**Elastic constant C44, elastic constant C11, band gap and density across a set of crystals that contain zinc**

The table gives calculated values of the elastic constant C44, elastic constant C11, band gap and density for 11 crystals that contain zinc. The calculations were done in the unnamed code with PBE.

```
crystal	structure	C44 (GPa)	C11 (GPa)	band gap (eV)	density (g/cm³)
ZnIn2Ag	Heusler	4	41	0.00	7.6
ZnCd2Ag	Heusler	25	55	0.00	8.7
Zn3Sb2P4	P-43m	3	75	0.00	4.3
MgZnTe2	P4/mmm	18	75	0.00	5.6
Mg6Zn2PN	P4/mmm	20	100	0.00	2.7
Zn3TeS2	I-4m2	37	105	1.07	4.7
Zn2CuAu	Heusler	56	115	0.00	11.0
LiZn2Ru	Heusler	75	126	0.00	7.3
MgZnS2	P4/mmm	52	147	0.00	3.7
Zn4SiGeO8	I-4	61	156	2.23	4.8
ZnNi3O4	Pm-3n	42	339	0.00	6.6
```

When the crystals are compared, those with a higher elastic constant C11 usually also show a higher elastic constant C44, though there may be exceptions. ZnNi3O4 departs from this tendency: its elastic constant C11 is higher than that of LiZn2Ru (339 GPa against 126 GPa), yet its elastic constant C44 is lower (42 GPa against 75 GPa). The elastic constant C11 ranges from 41 GPa for ZnIn2Ag up to 339 GPa for ZnNi3O4. Measured band gaps are usually larger than the ones calculated with PBE.